### Young's modulus and volume per atom of crystals that contain indium

The table below holds calculated values of Young's modulus and volume per atom for 9 crystals that contain indium. All of them come from PET-OMat-S runs in UPET 0.3.1.

```
crystal,Young's modulus (GPa),volume per atom (Å³)
ScGa2In3N6 (Cm),161.31,14.35
InNi2Sb (Pmma),100.83,17.49
Al2Ga3In3P8 (P3m1),98.55,22.90
Al2Ga7InAs10 (Pm),90.37,24.33
Ga6In6SbAs2P9 (Pm),87.12,24.76
AlGaInSbAs2 (Pmn2_1),73.71,27.69
In4CdP4S (R3m),71.88,26.44
InTlAsP (Pmm2),61.45,29.18
AlGa2InSb4 (Pmm2),60.55,31.63
```

The Young's modulus and the volume per atom largely move in opposite directions. AlGaInSbAs2 and In4CdP4S go against this tendency: AlGaInSbAs2 has the higher Young's modulus (73.71 GPa against 71.88 GPa), yet its volume per atom is larger (27.69 Å³ against 26.44 Å³). The volume per atom peaks at 31.63 Å³ for AlGa2InSb4 and bottoms out at 14.35 Å³ for ScGa2In3N6.